The table lists minimum optical phonon frequency and lattice parameter a for 6 crystals of space group Pm-3m, calculated with PBE in SIESTA. The mass column is derived from the formula alone.

```
crystal	min. optical phonon at Γ (cm⁻¹)	mean atomic mass (u)	a (Å)
ZrRu3C	156.7	81.29	4.1004
Sc3SnN	148.6	53.52	4.4688
Lu3PbS4	20.0	107.54	5.5658
BaCd3S4	-62.0	75.35	5.8185
Ca3PbO	86.8	68.69	4.8773
Lu3ScS4	67.9	87.26	5.3573
```

Lattice parameter a and minimum optical phonon frequency put the crystals in exactly opposite orders. Mean minimum optical phonon frequency: 8.6 cm⁻¹ for the 3 crystals that contain sulfur, 130.7 cm⁻¹ for the rest. At the top of the minimum optical phonon frequency range is ZrRu3C with 156.7 cm⁻¹. At the bottom is BaCd3S4 with -62.0 cm⁻¹. In the phonon frequency table, a negative value marks an imaginary frequency, so the structure is not stable as given.